We report here the maximum atomic spin moments of 7 crystals of space group Pnma, as calculated at the rev-vdW-DF2 level in VASP. The structures were not relaxed in this step but had already been optimised with PBEsol. The mean atomic mass is not a calculated quantity but follows directly from the chemical formula.

| crystal | mean atomic mass (u) | max. spin moment of an atom (μB) |
|---|---|---|
| LiFePO4 | 22.54 | 3.58 |
| FeB | 33.33 | 1.16 |
| FeP | 43.41 | 0.38 |
| MnB | 32.87 | 1.80 |
| LiFeNO4 | 20.11 | 3.52 |
| MnAs | 64.93 | 1.67 |
| LiFeAsO4 | 28.81 | 3.58 |

Crystals that contain oxygen, of which there are 3, show a mean maximum atomic spin moment of 3.56 μB, against 1.25 μB for the rest of the table. A higher mean atomic mass is, on the whole, accompanied by a smaller maximum atomic spin moment. LiFeAsO4 and LiFeNO4 depart from this pattern: with 28.81 u against 20.11 u, LiFeAsO4 has the higher mean atomic mass, yet its maximum atomic spin moment of 3.58 μB is larger than the 3.52 μB found for LiFeNO4.